Here are 11 point defects in crystals that contain chromium, each with its maximum atomic spin moment and density of states near the Fermi level as calculated using r2SCAN in VASP.

```
crystal    crystal structure                                    defect  max. spin moment of an atom (μB)  DOS within 0.4 eV of the Fermi level (states/eV per atom)
MgCr5Se8               F-43m                Cl-doped, cell of 28 atoms                              3.95                                                      0.253
Cr3Se4                   P-1                Ti-doped, cell of 28 atoms                              3.58                                                      0.372
CrS2                    Pa-3                                  12.5% Cl                              2.92                                                      0.182
CrO2                P4_2/mnm              Cr vacancy, cell of 23 atoms                              2.15                                                      0.332
CrRh3             Cu3Au type  far pair of Pt dopants, cell of 16 atoms                              2.90                                                      1.035
Sr2HfCrO6              Fm-3m                Sb-doped, cell of 40 atoms                              2.31                                                      0.233
VCrSiC                   R3m                                  14.3% Ta                              2.72                                                      0.571
Cr2Se3                   R-3                                    25% Co                              3.13                                                      0.425
TiCrB4                P6/mmm                Hf-doped, cell of 24 atoms                              2.30                                                      0.310
Sr3CrN3               P6_3/m                Cu-doped, cell of 28 atoms                              0.07                                                      0.205
TiCrN2                P4/mmm                Co-doped, cell of 32 atoms                              2.79                                                      0.264
```

As far as this table goes, the maximum atomic spin moment and the density of states near the Fermi level seem to be unrelated. If the table is split in two, the 3 crystals that contain selenium average 3.55 μB in maximum atomic spin moment, while the remaining ones average 2.27 μB. The maximum atomic spin moment of CrS2 with 12.5% Cl (2.92 μB) is close to that of CrRh3 (far pair of Pt dopants) (2.90 μB), but the density of states near the Fermi level is not: 0.182 states/eV per atom for CrS2 with 12.5% Cl, 1.035 states/eV per atom for CrRh3 (far pair of Pt dopants). For maximum atomic spin moment, Cl-doped MgCr5Se8 sits at the upper end of the table with 3.95 μB and Cu-doped Sr3CrN3 at the lower end with 0.07 μB.